This file holds shear modulus and band gap for 11 crystals of space group Immm. The values come from r2SCAN calculations run in the unnamed plane-wave code.

| crystal | shear modulus (GPa) | band gap (eV) |
|---|---|---|
| Na3Ag2Cl5 | 14 | 2.5 |
| Mg2SnS3 | 39 | 1.3 |
| VCu2 | 52 | 0.0 |
| AlIn2Fe3Co6 | 86 | 0.0 |
| VNi2 | 95 | 0.0 |
| IrRu3O8 | 108 | 0.0 |
| AlIn2N3 | 125 | 1.4 |
| Lu2YN3 | 145 | 0.3 |
| YSc4N5 | 155 | 0.4 |
| Sc2AlN3 | 163 | 0.9 |
| Sc3Al2N5 | 164 | 1.0 |

The band gap does not follow the shear modulus in any clear way in these data.